The band gap, volume per atom and density given here for 7 crystals of space group P4_2/mnm were obtained by calculation, using r2SCAN+D3(BJ) as implemented in VASP. The mean atomic mass needs no calculation. It is given by the formula of each crystal.

```
crystal,band gap (eV),mean atomic mass (u),volume per atom (Å³),density (g/cm³)
SiO2,6.6,20.0,7.73,4.3
AlN,4.6,20.5,10.71,3.2
NbCl3O,2.8,43.1,22.62,3.2
GaN,2.4,41.9,11.86,5.9
As,0.0,74.9,22.53,5.5
P,0.0,31.0,18.33,2.8
Se,0.0,79.0,27.59,4.8
```

Crystals with a larger band gap mostly have a lower mean atomic mass, though not in every case. NbCl3O and P go against this tendency. The band gap of NbCl3O (2.8 eV) is larger than that of P (0.0 eV), yet its mean atomic mass (43.1 u) is higher than the mean atomic mass of P (31.0 u).